Below are 11 crystals of space group P-6m2. For each one the table gives the bulk modulus, elastic constant C33 and minimum optical phonon frequency, as calculated with MACE-MPA-0 in MACE.

```
crystal,bulk modulus (GPa),C33 (GPa),min. optical phonon at Γ (cm⁻¹)
Th2Au3Pd,107,108,39.27
InAg6Sn,64,93,54.29
Mn6CoMo,145,292,56.78
ScAl2Sb3,53,95,62.71
VMo2N3,370,712,74.87
V3Cu3Sn2,111,203,74.92
TaAlCo6,197,344,76.30
ZnCo3NiCu3,161,294,84.54
NbRu6Mo,289,530,93.83
Ru6WMo,323,620,99.15
Rh6WMo,315,523,103.59
```

At the top end of the bulk modulus range sits VMo2N3 with 370 GPa, and at the bottom end sits ScAl2Sb3 with 53 GPa. A higher elastic constant C33 mostly comes with a higher bulk modulus in this table, though not in every case. Exceptions exist. For ScAl2Sb3, the elastic constant C33 is 95 GPa and the bulk modulus 53 GPa, for InAg6Sn they are 93 GPa and 64 GPa, so the elastic constant C33 of ScAl2Sb3 is higher while its bulk modulus is lower. Splitting the table, the 5 entries that contain molybdenum come out at a mean bulk modulus of 288 GPa, compared with 116 GPa for the remainder.